Computed volume per atom, density and formation energy for a set of crystals of space group R-3m

The table below lists the volume per atom, density and formation energy of 10 crystals of space group R-3m, calculated with r2SCAN in VASP. The mean atomic mass is determined by the formula of each crystal and is therefore independent of the calculations.

\begin{tabular}{lrrrr}
\hline
crystal & volume per atom (Å³) & mean atomic mass (u) & density (g/cm³) & formation energy (eV/atom) \\
\hline
BiSb3 & 33.1 & 143.6 & 7.2 & -0.0023 \\
NaMoO2 & 10.3 & 37.7 & 6.1 & -1.8604 \\
MgCdSe2 & 21.8 & 73.7 & 5.6 & -1.0358 \\
Zr4TiN5 & 11.6 & 48.3 & 6.9 & -1.9588 \\
Sb4Se3 & 29.6 & 103.4 & 5.8 & -0.1814 \\
Bi4Se3 & 31.7 & 153.3 & 8.0 & -0.2964 \\
NaFeO2 & 10.5 & 27.7 & 4.4 & -1.7727 \\
ZrPbN2 & 14.8 & 81.6 & 9.1 & -0.7938 \\
HfTi2V2N5 & 9.6 & 44.6 & 7.7 & -1.6416 \\
K3NaFeCl6 & 28.8 & 37.2 & 2.1 & -1.8547 \\
\hline
\end{tabular}

- Crystals with a larger volume per atom tend to have a higher mean atomic mass as well, although the trend is not without exceptions.
- An exception is K3NaFeCl6. Its volume per atom (28.8 Å³) is larger than that of Zr4TiN5 (11.6 Å³), yet its mean atomic mass, 37.2 u, is lower than the 48.3 u of Zr4TiN5.
- Crystals that contain nitrogen, 3 in number, show a mean volume per atom of 12.0 Å³, while the others show 23.7 Å³.